Calculated Poisson's ratio, Debye temperature and density of crystals that contain iron

The table lists the Poisson's ratio, Debye temperature and density of 10 crystals that contain iron, as calculated with PET-OMat-S in UPET 0.3.1. No calculation is required for the mean atomic mass, which is determined by the formula.

| crystal | structure | Poisson's ratio | elastic Debye temperature (K) | mean atomic mass (u) | density (g/cm³) |
|---|---|---|---|---|---|
| Fe12SnPbBi2 | P-6m2 | 0.28 | 279.6 | 88.4 | 9.73 |
| Fe3Pd2 | I4/mmm | 0.36 | 316.2 | 76.1 | 9.38 |
| Fe2Pd | Fmmm | 0.44 | 212.6 | 72.7 | 9.13 |
| Fe2CoRh | Heusler | 0.37 | 336.9 | 68.4 | 8.98 |
| FeCoB | Cm | 0.28 | 636.6 | 41.9 | 7.86 |
| TiFePd | Imma | 0.32 | 382.2 | 70.0 | 7.85 |
| Ti4FeCo3 | Im-3m | 0.32 | 440.8 | 53.0 | 6.70 |
| FeN | zinc blende | 0.40 | 483.8 | 34.9 | 6.15 |
| FeP | I4/mmm | 0.42 | 367.4 | 43.4 | 5.91 |
| In2FeS4 | spinel | 0.31 | 307.1 | 59.1 | 4.52 |

Of all entries, the Debye temperature is highest for FeCoB (636.6 K) and lowest for Fe2Pd (212.6 K). Crystals with a higher mean atomic mass tend to have a lower Debye temperature. An exception is formed by TiFePd and In2FeS4: the mean atomic mass of TiFePd (70.0 u) is higher than that of In2FeS4 (59.1 u), yet its Debye temperature (382.2 K) is higher than that of In2FeS4 (307.1 K).